### Computed density of states near the Fermi level and maximum atomic spin moment: point defects in crystals that contain iron

For 11 point defects in crystals that contain iron, density of states near the Fermi level and maximum atomic spin moment were calculated with PBEsol in VASP 6.6.1 and are tabulated below.

```
crystal     crystal structure                                                                defect  DOS within 0.4 eV of the Fermi level (states/eV per atom)  max. spin moment of an atom (μB)
FeCo2Ni4Pt              P-4m2                                   Co-on-Fe antisite, cell of 32 atoms                                                      1.153                              2.69
FeNi                  WC type                                          Fe vacancy, cell of 35 atoms                                                      1.079                              2.54
LuFe2             cubic Laves                                          Fe vacancy, cell of 23 atoms                                                      1.058                              1.68
ZrHfFe4                 P-6m2                            Fe vacancy (site 3 of 3), cell of 35 atoms                                                      0.997                              1.93
Fe5Ni3Pt2              P4/mmm                                                                20% Ru                                                      0.985                              2.71
Fe5Co4Ni               P4/mmm                                                                10% Cu                                                      0.843                              2.69
Fe                       R-3m                     11.1% Co, +4.5% biaxial strain in the (111) plane                                                      0.823                              2.41
AlFeCo2                P4/mmm                                                                25% Mo                                                      0.716                              2.65
GaFe3              Cu3Au type  Sn-doped, −0.75% biaxial strain in the (001) plane, cell of 32 atoms                                                      0.640                              2.33
Ga2FeTe4                P-42m                                          Ga vacancy, cell of 27 atoms                                                      0.552                              2.93
FeNiB2                  I-4m2                                                                25% Cu                                                      0.538                              0.65
```

Sorting by the density of states near the Fermi level gives no clear trend in the maximum atomic spin moment. The Co-on-Fe antisite in FeCo2Ni4Pt shows the highest density of states near the Fermi level here (1.153 states/eV per atom), while FeNiB2 with 25% Cu shows the lowest (0.538 states/eV per atom).